### Results for crystals that contain indium: mean nearest-neighbour distance, electronic permittivity and formation energy

Calculations with r2SCAN in the unnamed plane-wave code give the mean nearest-neighbour distance, electronic permittivity and formation energy listed below for 15 crystals that contain indium.

```
crystal      structure  mean nearest-neighbour distance (Å)  electronic relative permittivity  formation energy (eV/atom)
AlInBN3           P3m1                                 1.76                               5.7                      -0.483
ScAl2InO6           Cm                                 1.92                               3.7                      -2.952
InAlN2            P3m1                                 1.97                               5.6                      -0.736
MgHfIn2O6        P-3m1                                 2.09                               4.4                      -2.432
In2O3             Pbcn                                 2.14                               4.7                      -1.811
LaInO3            R-3c                                 2.19                               4.5                      -2.759
Sc4InN5           I4/m                                 2.21                               8.7                      -1.719
Li2AlInSeS3         P1                                 2.35                               4.5                      -1.280
YIn2N3           P-3m1                                 2.36                               8.4                      -0.612
Ga2InAg3S6        C2/m                                 2.39                               7.0                      -0.513
GaInTeS2            Cc                                 2.40                               5.6                      -0.686
GaIn2Ag3S6        C2/m                                 2.40                               6.7                      -0.529
LiInS2           I-42d                                 2.45                               4.6                      -1.153
AlInAsP           Pmm2                                 2.46                               9.1                      -0.519
InSe              Pnnm                                 2.65                               9.7                      -0.643
```

- The electronic permittivity is highest for InSe, at 9.7, and lowest for ScAl2InO6, at 3.7.
- Crystals with a higher electronic permittivity tend to have a higher formation energy as well.
- An exception is found in InSe and AlInBN3: although the electronic permittivity of InSe is higher (9.7 against 5.7), its formation energy is lower than that of AlInBN3 (-0.643 eV/atom against -0.483 eV/atom).
- The tendency is also not followed by Sc4InN5 relative to GaInTeS2. At 8.7, the electronic permittivity of Sc4InN5 is higher than that of GaInTeS2 (5.6), whereas the formation energy of Sc4InN5, at -1.719 eV/atom, is lower than that of GaInTeS2, at -0.686 eV/atom.
- Averaged over the 4 crystals that contain oxygen, the electronic permittivity is 4.3. For the remaining crystals the mean is 6.9.

It should be borne in mind that such calculations do not establish whether every one of these crystals can be made. Some are known only on paper.